**Distance to the site's neighbours and change in volume per atom of point defects in crystals that contain gallium**

The table gives calculated distance to the site's neighbours and change in volume per atom for 13 point defects in crystals that contain gallium. The calculations were done in the unnamed plane-wave code at the PBEsol level.

| crystal | crystal structure | defect | mean distance to neighbours (Å) | change in volume (%) |
|---|---|---|---|---|
| GaN | wurtzite | 25% Cl | 2.9421 | 22.7 |
| AlGaIn2Sb3As | Cm | Hg-doped, cell of 32 atoms | 2.7170 | -0.6 |
| Ga5Ni | I4/mcm | Au-doped, cell of 24 atoms | 2.6961 | 3.7 |
| Ga6In2Sb3As5 | P3m1 | Se-doped, cell of 48 atoms | 2.6495 | -0.6 |
| GaAlSb2 | R3m | Zn-doped, cell of 28 atoms | 2.6026 | -0.6 |
| Ga2In6As7P | Pm | Ge-doped, cell of 32 atoms | 2.5938 | -0.1 |
| Al5GaAs6 | Pmm2 | Se-doped, cell of 48 atoms | 2.5536 | 0.2 |
| Ga4FeCo3 | P4/mmm | 6.25% Al | 2.4732 | -0.1 |
| Ga2AsP | P-4m2 | 12.5% Ge | 2.4522 | 1.3 |
| GaP | zinc blende | 25% Ge | 2.4053 | 1.7 |
| YAlGaInO6 | R3 | Sn-doped, cell of 40 atoms | 2.2407 | 0.3 |
| AlGaIn2N4 | P2_1 | Zn-doped, cell of 32 atoms | 2.0438 | 0.3 |
| GaCuO2 | P6_3/mmc | N-doped, cell of 32 atoms | 1.9105 | 0.4 |

Comparing the distance to the site's neighbours with the change in volume per atom does not show a clear pattern for these crystals.